We used GPAW with PBE+D3 to calculate the minimum direct gap, volume per atom and maximum zone-centre phonon frequency without LO shift of 9 crystals of two elements. The table shows the values.

| crystal | structure | minimum direct gap (eV) | volume per atom (Å³) | max. phonon at Γ, no LO shift (cm⁻¹) |
|---|---|---|---|---|
| Li2S | antifluorite | 4.443 | 14.86 | 396.1 |
| GaAs | zinc blende | 0.290 | 23.49 | 263.4 |
| SnSe2 | CdI2 type | 0.969 | 26.55 | 240.2 |
| GaN | wurtzite | 1.693 | 11.98 | 693.0 |
| CuCl | wurtzite | 0.621 | 19.32 | 267.7 |
| BaS | NiAs type | 2.325 | 32.92 | 231.4 |
| SiC | zinc blende | 4.532 | 10.46 | 784.0 |
| AlAs | wurtzite | 1.741 | 23.18 | 357.6 |
| GaAs | wurtzite | 0.289 | 23.49 | 263.9 |

Of all entries, SiC has the highest maximum zone-centre phonon frequency without LO shift (784.0 cm⁻¹). BaS has the lowest (231.4 cm⁻¹). There is a tendency for the volume per atom to decrease as the maximum zone-centre phonon frequency without LO shift increases. For AlAs and CuCl the order is not as expected. AlAs has a higher maximum zone-centre phonon frequency without LO shift (357.6 cm⁻¹ against 267.7 cm⁻¹) and a larger volume per atom (23.18 Å³ against 19.32 Å³).